Here 9 films with (11-20) faces are set side by side by their minimum direct gap and surface energy. Every value was computed with optB88-vdW using CP2K.

```
crystal          crystal structure   film  minimum direct gap (eV)  surface energy (J/m²)
Si2GeC(11-20)               P6_3mc  6.9 Å                    0.498                  0.442
AlGaAsN(11-20)                P3m1  5.4 Å                    0.736                  0.562
ZnSiN2(11-20)                 P3m1  4.6 Å                    1.063                  1.497
AlInSbN(11-20)                P3m1  3.9 Å                    1.379                  0.300
CdTe(11-20)               wurtzite  6.9 Å                    1.757                  0.307
Hf2CN4(11-20)                P-3m1  7.0 Å                    2.051                  1.616
ZnCdTeSe(11-20)                R3m  4.3 Å                    2.069                  0.340
RbLaS2(11-20)                 R-3m  8.5 Å                    2.370                  0.766
Li2ClF(11-20)                 P3m1  7.1 Å                    5.478                  0.212
```

The highest surface energy in the table belongs to Hf2CN4(11-20), at 1.616 J/m², while Li2ClF(11-20) sits at the other end with 0.212 J/m². The surface energy and the minimum direct gap show no clear connection in this table. Averaged over the 4 crystals that contain nitrogen, the surface energy comes to 0.994 J/m². The remaining crystals average 0.413 J/m².